For this part of the report we calculated the band gap on the k-point mesh and volume per atom of 9 crystals that contain fluorine using PBE+U in VASP, and the results are collected in the table. A gap below 0.1 eV counts as zero.

```
crystal      structure  gap on the k-point mesh (eV)  volume per atom (Å³)
Na4MnCu3F12      Im-3m                           0.0                  13.3
LiMnCuF4          Imma                           1.3                  12.4
KMn2F7            Cmmm                           1.4                  14.7
Rb2Co3SnF12       R-3m                           2.0                  17.2
Na2VCdF7          Imma                           2.5                  15.0
CoAgSbF6        P4_2nm                           2.8                  15.8
KGaCoF6           Imma                           3.1                  15.6
RbAlCoF6          Imma                           3.4                  14.8
CsKNiF4         P4/mmm                           5.1                  17.7
```

The largest volume per atom we found belongs to CsKNiF4, at 17.7 Å³. The smallest belongs to LiMnCuF4, at 12.4 Å³. When we compare the volume per atom with the band gap on the k-point mesh, we see that a larger volume per atom usually comes with a larger band gap on the k-point mesh.

This does not hold for Rb2Co3SnF12 and RbAlCoF6, though: the volume per atom of Rb2Co3SnF12 is larger (17.2 Å³ compared with 14.8 Å³), yet its band gap on the k-point mesh is smaller than that of RbAlCoF6 (2.0 eV compared with 3.4 eV). We split the table into the 3 crystals that contain manganese and the others. The mean volume per atom is 13.5 Å³ for the first group and 16.0 Å³ for the second.